Sheets that contain nitrogen: layer spacing and mean nearest-neighbour distance

The table lists the layer spacing and mean nearest-neighbour distance of 12 sheets that contain nitrogen, calculated with PET-MAD-S 1.6+D3(BJ) in UPET.

```
crystal                   form  layer spacing (Å)  mean nearest-neighbour distance (Å)
GaB3AsN3              2 layers              7.014                                1.559
ZrHfN2Cl2             2 layers              9.268                                2.326
TiBrN                 2 layers              8.342                                2.197
Sn2BrN                2 layers             10.844                                2.383
Ti2BrN2Cl             3 layers              8.098                                2.172
BiSbN2F2              2 layers              5.826                                2.067
TiIN                  2 layers              8.890                                2.271
B4PN3                 2 layers              3.726                                1.510
HfTiN2Cl2             2 layers              8.012                                2.186
ZrNCl                 2 layers              9.258                                2.338
HfNCl                 2 layers              8.018                                2.278
Hf2IBrN2   parallel, I over Br             10.544                                2.413
```

The layer spacing ranges from 3.726 Å for B4PN3 to 10.844 Å for Sn2BrN. The layer spacing and the mean nearest-neighbour distance generally rise together across the table. The tendency does not hold for TiBrN and HfNCl. The layer spacing of TiBrN is larger, 8.342 Å against 8.018 Å, but its mean nearest-neighbour distance, 2.197 Å, is smaller than that of HfNCl, 2.278 Å. Averaged over the 4 crystals that contain bromine, the layer spacing is 9.457 Å, against 7.502 Å for the rest.